The table below lists distance to the site's neighbours and change in volume per atom for 12 point defects in crystals that contain silicon. All values are calculated, using PBE in Quantum ESPRESSO.

```
crystal    crystal structure                      defect  mean distance to neighbours (Å)  change in volume (%)
Si3N4                 P6_3/m   S-doped, cell of 28 atoms                            2.140                   5.0
Ta2Si3C5                P3m1                       20% B                            2.103                   2.8
Mo3Si                  Pm-3n  Bi-doped, cell of 32 atoms                            2.859                   2.4
YNi2Si2               I4/mmm  Ag-doped, cell of 25 atoms                            2.474                   2.3
TiPtSi          half-Heusler  Au-doped, cell of 24 atoms                            2.602                   0.8
Si2GeSnO8               Pmmm  In-doped, cell of 48 atoms                            2.064                   0.7
Si5Ge4C                I-4m2                      10% Ga                            2.428                   0.6
TiSi                    Pnma                      25% Ta                            2.652                   0.5
SiC                   P6_3mc                     4.17% N                            1.929                  -0.4
SnSiO4                    P2                     4.17% N                            1.797                  -0.8
Si4GeC3                P-43m                       25% P                            1.997                  -1.6
LaSi                    Cmcm                    6.25% Zr                            3.384                  -2.0
```

There is no clear trend between distance to the site's neighbours and change in volume per atom in these crystals. The change in volume per atom ranges from -2.0 % for LaSi with 6.25% Zr to 5.0 % for S-doped Si3N4.